### Crystals of space group P-43m compared by maximum zone-centre phonon frequency without LO shift, band gap and mean nearest-neighbour distance

Calculated values only: maximum zone-centre phonon frequency without LO shift, band gap and mean nearest-neighbour distance of 16 crystals of space group P-43m, obtained with GPAW 26.7.0 at the PBEsol level.

| crystal | max. phonon at Γ, no LO shift (cm⁻¹) | band gap (eV) | mean nearest-neighbour distance (Å) |
|---|---|---|---|
| Rb4SnS4 | 325.88 | 2.0 | 2.8158 |
| RbK3Na4Se4 | 177.06 | 2.0 | 3.1391 |
| Al3InP4 | 424.32 | 1.6 | 2.3963 |
| VCu3S4 | 447.48 | 1.0 | 2.2348 |
| Tl4SnS4 | 323.41 | 0.9 | 2.7413 |
| VCu3Se4 | 346.02 | 0.8 | 2.3640 |
| Cu4ICl3 | 236.00 | 0.6 | 2.3463 |
| Li3GaPbTe4 | 325.64 | 0.6 | 2.7624 |
| VCu3Te4 | 288.32 | 0.5 | 2.5350 |
| Zn3CdO4 | 511.88 | 0.2 | 2.0038 |
| NbCu3O4 | 677.04 | 0.0 | 1.9820 |
| Sn5C3 | 478.40 | 0.0 | 2.3168 |
| Mg3Sb2P4 | 311.45 | 0.0 | 2.6333 |
| Si3Sn5 | 327.57 | 0.0 | 2.6355 |
| Sn3C5 | 681.78 | 0.0 | 1.8417 |
| Hg4TeSe3 | 162.88 | 0.0 | 2.6905 |

Broadly, where the maximum zone-centre phonon frequency without LO shift is higher, the mean nearest-neighbour distance is smaller. Rb4SnS4 and Cu4ICl3 go against this: Rb4SnS4 has the higher maximum zone-centre phonon frequency without LO shift (325.88 cm⁻¹ against 236.00 cm⁻¹), yet its mean nearest-neighbour distance is larger, 2.8158 Å against 2.3463 Å. At 681.78 cm⁻¹, the maximum zone-centre phonon frequency without LO shift of Sn3C5 is the highest in the set, while Hg4TeSe3 sits at the bottom with 162.88 cm⁻¹. Averaged over the 3 crystals that contain selenium, the maximum zone-centre phonon frequency without LO shift is 228.65 cm⁻¹, against 412.24 cm⁻¹ for the rest.